# Density of states near the Fermi level and work function calculated for films that contain titanium

The density of states near the Fermi level and work function of 13 films that contain titanium are listed in the table below. All values were calculated at the LDA level with SIESTA. The structures used here were obtained from a preceding relaxation with PBEsol.

```
crystal        crystal structure    film  DOS within 0.2 eV of the Fermi level (states/eV per atom)  work function (eV)
Ti9Se2(010)                 Pbam  15.3 Å                                                      1.283               3.643
TiCoMo(010)                 Ima2   8.8 Å                                                      1.214               3.417
TiMoN(110)                  Imma   5.9 Å                                                      0.782               3.298
TiMoN2(11-20)              P-6m2   7.1 Å                                                      0.641               3.991
TiGeSb(100)               P4/nmm   3.7 Å                                                      0.894               4.414
TiSb2(101)                I4/mcm   6.5 Å                                                      0.630               4.454
TiCu(11-20)              WC type   4.0 Å                                                      1.283               3.525
TiB2(11-20)               P6/mmm   9.1 Å                                                      0.461               4.689
Ti2NbN3(001)              I4/mmm   6.4 Å                                                      0.343               3.339
TiZnTe4(100)                P2/m   5.9 Å                                                      0.355               5.373
TiVS2(010)                Pmc2_1  11.6 Å                                                      0.649               2.401
LiTiO2(11-20)               R-3m   8.6 Å                                                      0.396               2.972
TiAl4Ni(010)                Amm2   7.8 Å                                                      0.603               4.152
```

The work function of TiMoN(110) and Ti2NbN3(001) is almost the same (3.298 eV and 3.339 eV), but their density of states near the Fermi level differs clearly (0.782 states/eV per atom and 0.343 states/eV per atom). When the density of states near the Fermi level is compared with the work function, no clear pattern emerges.